### A look at electron affinity and band gap in films with (11-20) faces

For 10 films with (11-20) faces, we calculated the electron affinity and band gap with revPBE, using VASP, and gathered the results in the table. These calculations start from structures that had already been relaxed with another method, PBEsol.

```
crystal            crystal structure                    film  electron affinity (eV)  band gap (eV)
Si2GeC(11-20)                    R3m                   3.5 Å                    4.08           0.87
AsP(11-20)                         –  9 Å, As at the surface                    4.64           0.19
Al2AsP(11-20)                    R3m                   5.9 Å                    5.03           0.34
YNbSN2(11-20)                  P-6m2                   7.3 Å                    4.60           0.76
GeSn2Te2Se(11-20)               P3m1                   4.3 Å                    3.66           0.86
ScAlN2(11-20)                   P3m1                   6.7 Å                    1.97           2.28
Si2GeSn(11-20)                   R3m         6.1 Å, H-capped                    3.22           1.47
GeSn2C(11-20)                    R3m                   3.9 Å                    3.88           0.56
ZrSiC2(11-20)                    R3m                   9.9 Å                    2.66           0.81
CdHgTeS(11-20)                   R3m                   8.7 Å                    4.01           1.22
```

There is a clear tendency here for a larger band gap to come with a smaller electron affinity. CdHgTeS(11-20) and ZrSiC2(11-20) go against this trend. CdHgTeS(11-20) has the larger band gap (1.22 eV against 0.81 eV), yet its electron affinity is larger, at 4.01 eV against 2.66 eV. Of all the crystals here, ScAlN2(11-20) has the largest band gap (2.28 eV) and AsP(11-20) the smallest (0.19 eV).